Using GPAW 26.7.0 with PBEsol, I obtained the band gap and ionisation energy of 9 films with (001) faces that contain silicon, listed in the table below.

| crystal | crystal structure | film | band gap (eV) | ionisation energy (eV) |
|---|---|---|---|---|
| SiSn(001) | Pmma | 12.1 Å, H-capped | 0.3 | 4.4 |
| Si(001) | diamond | 12.2 Å, H-capped | 1.0 | 4.9 |
| MgSiO3(001) | C2/m | 22.1 Å | 2.9 | 6.1 |
| SiGeN2O(001) | P2_1 | 4.8 Å | 2.5 | 6.6 |
| Al4SiO8(001) | C2/m | 22.1 Å | 2.6 | 6.6 |
| Al2Si2O7(001) | C2/c | 13.2 Å | 4.8 | 6.9 |
| Si2GeN4(001) | P2_1/m | 13.6 Å | 3.2 | 7.3 |
| SiO2(001) | – | 9 Å, O at the surface | 4.0 | 7.9 |
| SiGeO4(001) | C2 | 19.0 Å | 2.8 | 8.3 |

The band gap and the ionisation energy mostly rise together in this table: a larger band gap usually goes with a higher ionisation energy. For Al2Si2O7(001) and SiGeO4(001), the trend is reversed: Al2Si2O7(001) has the larger band gap of the two (4.8 eV and 2.8 eV), but the ionisation energy of Al2Si2O7(001) (6.9 eV) is lower than that of SiGeO4(001) (8.3 eV). The 6 crystals that contain oxygen have a mean band gap of 3.3 eV, compared with 1.5 eV for the others.